This table covers 19 crystals that contain nitrogen. Listed are formation energy and Debye temperature, calculated at the PET-OMAD-S+D3(BJ) level with UPET.

| crystal | structure | formation energy (eV/atom) | elastic Debye temperature (K) |
|---|---|---|---|
| Al4Ga3As6N | R3m | −0.2692 | 280.2 |
| Zn6AlGa2BN8 | P1 | −0.2782 | 355.9 |
| YGaIn4N6 | P-3m1 | −0.3156 | 476.8 |
| Al3InAs2N2 | C2 | −0.5868 | 435.8 |
| Si5PbN8 | Pm | −0.8226 | 625.1 |
| LuInN2 | I4_1/amd | −0.8525 | 482.8 |
| Y2Al2Ga3N7 | R3m | −0.9714 | 655.0 |
| YInN2 | I4_1/amd | −0.9734 | 517.5 |
| YGaN2 | Pmc2_1 | −1.1078 | 332.8 |
| Y2Al3GaN6 | P3m1 | −1.2718 | 719.5 |
| Zr3Si3N8 | C2 | −1.3469 | 553.7 |
| Sc2AlGaN4 | P3m1 | −1.4175 | 548.9 |
| YScAl2N4 | P-42m | −1.4722 | 483.6 |
| Sc2AlGaN4 | Cm | −1.4853 | 825.9 |
| YSc2InN4 | P4mm | −1.5513 | 663.8 |
| Y3Sc2InN6 | P-3m1 | −1.7086 | 626.3 |
| YSc2Al2N5 | Cm | −1.7307 | 817.3 |
| YScAlN3 | P3m1 | −1.7659 | 749.2 |
| YSc5GaN7 | Cm | −1.8703 | 766.6 |

In most pairs of crystals, the one with the higher formation energy has the lower Debye temperature. An exception: Y2Al2Ga3N7 has a formation energy of −0.9714 eV/atom against −1.4722 eV/atom for YScAl2N4, so the higher value, but a Debye temperature of 655.0 K against 483.6 K, which is higher.